### Minimum direct gap and volume per atom across crystals of space group P4_2/mnm

Below you'll find 8 crystals of space group P4_2/mnm with their minimum direct gap and volume per atom. These are calculated values. The method was PBEsol, run in GPAW 26.7.0.

```
crystal  minimum direct gap (eV)  volume per atom (Å³)
MgF2                         6.9                 10.99
HfO2                         3.8                 12.55
ZrO2                         3.6                 12.63
MgS                          3.3                 23.51
ZnS                          2.2                 20.23
MnF2                         2.0                 13.22
In3Os                        0.7                 22.17
In3Ru                        0.6                 21.91
```

The volume per atom ranges from 10.99 Å³ for MgF2 to 23.51 Å³ for MgS. Minimum direct gap and volume per atom mostly move in opposite directions. Where the minimum direct gap is larger, the volume per atom is usually smaller. Compare MgS with MnF2. MgS has the larger minimum direct gap of the two, 3.3 eV against 2.0 eV. Its volume per atom is still larger, 23.51 Å³ against 13.22 Å³.